## Films with (10-10) faces, with calculated ionisation energy, electron affinity and minimum direct gap

Calculations with LDA in CP2K gave the ionisation energy, electron affinity and minimum direct gap shown here. The table contains 11 films with (10-10) faces. A prior relaxation with r2SCAN provided the structures for these calculations.

```
crystal	crystal structure	film	ionisation energy (eV)	electron affinity (eV)	minimum direct gap (eV)
Al2GaB3N6(10-10)	P31m	12.8 Å	5.223	2.569	2.654
SiC(10-10)	P6_3mc	5.3 Å, H-capped	5.078	1.874	3.204
MgTe(10-10)	wurtzite	15.8 Å	6.115	3.869	2.246
MgO(10-10)	wurtzite	11.4 Å	5.524	2.905	2.801
ZnTe(10-10)	P6_3mc	3.7 Å	5.649	3.722	1.927
ZrSiC2(10-10)	P6_3mc	14.2 Å	3.516	3.268	0.336
AlGaInAs3(10-10)	P6_3mc	7.1 Å	4.999	4.074	0.926
InSb(10-10)	wurtzite	11.9 Å	4.711	4.223	0.489
CsCaBr3(10-10)	P6_3/mmc	13.4 Å	6.341	2.219	4.122
Ge3Sn(10-10)	P-3m1	3.6 Å, H-capped	4.543	3.383	1.160
Al5GaN6(10-10)	P31m	4.7 Å	5.558	3.595	1.963
```

In most cases, the crystal with the larger electron affinity has the smaller minimum direct gap. Some pairs break this pattern. Against the trend, the minimum direct gap of MgTe(10-10) is larger than that of ZrSiC2(10-10), at 2.246 eV against 0.336 eV. This holds although the electron affinity of MgTe(10-10) is larger, at 3.869 eV against 3.268 eV. The largest minimum direct gap in the table belongs to CsCaBr3(10-10), at 4.122 eV. The smallest belongs to ZrSiC2(10-10), at 0.336 eV.